Calculated effective hole mass, minimum direct gap and effective electron mass, sheets that contain sulfur

8 sheets that contain sulfur, each with its effective hole mass, minimum direct gap and effective electron mass. The numbers come from my LDA calculations in GPAW with local orbitals. The geometries come from an earlier r2SCAN+D3(BJ) relaxation.

| crystal | form | hole mass (mₑ) | minimum direct gap (eV) | electron mass (mₑ) |
|---|---|---|---|---|
| Mo2SeS3 | single layer | 0.4 | 1.63 | 0.47 |
| MoS2 | 3 layers | 0.8 | 1.56 | 0.44 |
| W2TeSe2S | single layer | 0.5 | 1.46 | 0.45 |
| Hf2SnS6 | single layer | 0.3 | 1.40 | 0.46 |
| SnSeS | 2 layers | 0.7 | 1.17 | 0.33 |
| Sn2SeS3 | single layer | 0.4 | 1.13 | 0.35 |
| GaIn3Se3S | 2 layers | 2.3 | 1.03 | 0.17 |
| HfPtSe2S2 | single layer | 0.3 | 0.88 | 0.39 |

- Of all entries, Mo2SeS3 has the largest minimum direct gap (1.63 eV) and HfPtSe2S2 the smallest (0.88 eV).
- A larger minimum direct gap tends to go with a larger effective electron mass, though not in every case.
- One exception: MoS2 has a larger minimum direct gap than Hf2SnS6, 1.56 eV against 1.40 eV, but its effective electron mass is smaller, 0.44 mₑ against 0.46 mₑ.